## The elastic constant C44 and formation energy of crystals that contain copper

The table collects calculated elastic constant C44 and formation energy for 11 crystals that contain copper. The method was PBEsol, and the program VASP.

```json
[
  {"crystal": "BaCu2S2", "structure": "I4/mmm", "C44 (GPa)": 31.48, "formation energy (eV/atom)": -1.0114},
  {"crystal": "Ga2CuSbS2", "structure": "I-4m2", "C44 (GPa)": 39.48, "formation energy (eV/atom)": -0.3329},
  {"crystal": "ZnCu", "structure": "CsCl type", "C44 (GPa)": 97.79, "formation energy (eV/atom)": -0.0964},
  {"crystal": "Cu3IO", "structure": "Pm-3m", "C44 (GPa)": 2.94, "formation energy (eV/atom)": -0.0645},
  {"crystal": "In2NiCu2Au", "structure": "P3m1", "C44 (GPa)": 34.21, "formation energy (eV/atom)": -0.0674},
  {"crystal": "Zr3Al3Cu2Pd", "structure": "P-62m", "C44 (GPa)": 98.56, "formation energy (eV/atom)": -0.5803},
  {"crystal": "LiAlCu2", "structure": "Heusler", "C44 (GPa)": 86.55, "formation energy (eV/atom)": -0.2101},
  {"crystal": "Cs2AlCuCl6", "structure": "P-3m1", "C44 (GPa)": 2.81, "formation energy (eV/atom)": -1.5837},
  {"crystal": "Cu2Ag2TeSe", "structure": "P4mm", "C44 (GPa)": 7.06, "formation energy (eV/atom)": -0.0136},
  {"crystal": "Zr3Al3Cu2Pt", "structure": "P-62m", "C44 (GPa)": 103.08, "formation energy (eV/atom)": -0.6641},
  {"crystal": "K2CuBr4", "structure": "P4/mmm", "C44 (GPa)": 6.43, "formation energy (eV/atom)": -1.2364}
]
```

Looking down the column for formation energy, we find the highest value for Cu2Ag2TeSe (-0.0136 eV/atom) and the lowest for Cs2AlCuCl6 (-1.5837 eV/atom). There is no obvious connection here between elastic constant C44 and formation energy.